Calculated volume per atom and density for crystals of space group R-3

The numbers below are calculated, not measured: volume per atom and density for 12 crystals of space group R-3, obtained with PBEsol in VASP. Keep in mind that the mean atomic mass comes from the formula, not from the calculations.

```
crystal,mean atomic mass (u),volume per atom (Å³),density (g/cm³)
Ni6CuS16,40.4,14.80,4.5
GeSnH6,24.7,12.97,3.2
Br,79.9,32.12,4.1
LaYF6,42.7,20.37,3.5
CaSiI6,103.7,35.57,4.8
LiNbO3,29.6,10.99,4.5
BaTeH6,33.9,13.17,4.3
CaGeH6,14.8,9.55,2.6
TiSbO3,43.5,13.72,5.3
AlBH6,5.5,6.20,1.5
S,32.1,22.90,2.3
Si,28.1,17.72,2.6
```

Of all the entries, AlBH6 has the lowest density (1.5 g/cm³), while TiSbO3 has the highest (5.3 g/cm³). As a rough rule, crystals with a higher mean atomic mass here also tend to have a higher density, though not in every case. Compare LaYF6 with LiNbO3. Although LaYF6 has the higher mean atomic mass, 42.7 u against 29.6 u, its density of 3.5 g/cm³ is lower than that of LiNbO3, 4.5 g/cm³. The atoms of LaYF6 are heavier than those of LiNbO3, yet LaYF6 is the less dense of the two. The reason is that they take up more room: 20.37 Å³ per atom against 10.99 Å³.